**Computed bulk modulus and linear thermal expansion coefficient at 300 K of crystals that contain copper**

Calculated bulk modulus and linear thermal expansion coefficient at 300 K are given here for 11 crystals that contain copper. The method is PBEsol, and the program is VASP 6.6.1.

| crystal | structure | bulk modulus (GPa) | linear thermal expansion at 300 K (×10⁻⁶/K) |
|---|---|---|---|
| Al3Cu | I4/mmm | 100.47 | 20.4 |
| Sc2GaCu3O6 | C2/m | 152.00 | 3.1 |
| CuS2 | Pa-3 | 93.74 | 14.2 |
| KCuTe | P6_3/mmc | 33.23 | 22.6 |
| Cu3AgI4 | P-43m | 45.10 | 12.6 |
| Zn2BeCu3 | P-3m1 | 143.00 | 17.4 |
| Ba2CuBrO2 | R-3m | 46.35 | 11.6 |
| AlNiCu | Imm2 | 165.21 | 12.8 |
| CdCu2SiTe4 | I-42m | 55.91 | 7.4 |
| ZnCu2GeSe4 | I-42m | 69.62 | 7.9 |
| CuAsS | Pnma | 79.20 | 8.1 |

No clear link between the bulk modulus and the linear thermal expansion coefficient at 300 K appears in these data. Of the crystals in the table, AlNiCu has the highest bulk modulus, at 165.21 GPa. The lowest bulk modulus belongs to KCuTe, at 33.23 GPa.